### Sheets that contain tin compared by work function, layer spacing, density of states near the Fermi level and mean nearest-neighbour distance

We calculated the work function, layer spacing, density of states near the Fermi level and mean nearest-neighbour distance of 9 sheets that contain tin with PBE+D3(BJ), using VASP, and list them in the table.

\begin{tabular}{lrrrr}
\hline
crystal & work function (eV) & layer spacing (Å) & DOS within 0.2 eV of the Fermi level (states/eV per atom) & mean nearest-neighbour distance (Å) \\
\hline
HfSnSe4 & 5.799 & 6.129 & 0.223 & 2.686 \\
HfTaSn2S8 & 5.727 & 5.781 & 0.149 & 2.508 \\
TiSnSe4 & 5.705 & 5.988 & 0.223 & 2.592 \\
Nb2SnS6 & 5.579 & 5.513 & 0.238 & 2.502 \\
TaSnS4 & 5.532 & 5.674 & 0.411 & 2.484 \\
TaSnSeS3 & 5.408 & 5.791 & 0.389 & 2.493 \\
VSnSe4 & 5.378 & 5.795 & 0.483 & 2.527 \\
CuSnO2 & 5.138 & 4.367 & 0.299 & 2.024 \\
TaSnTe4 & 4.942 & 6.381 & 0.325 & 2.812 \\
\hline
\end{tabular}

At 6.381 Å, the layer spacing of TaSnTe4 is the largest in the table. At the other end stands CuSnO2, whose layer spacing of 4.367 Å is the smallest. The layer spacing and the mean nearest-neighbour distance largely go together: a larger layer spacing usually comes with a larger mean nearest-neighbour distance. Not every pair fits, however. Compared with Nb2SnS6, TaSnS4 has the larger layer spacing, 5.674 Å against 5.513 Å, and still its mean nearest-neighbour distance of 2.484 Å is smaller than the 2.502 Å of Nb2SnS6.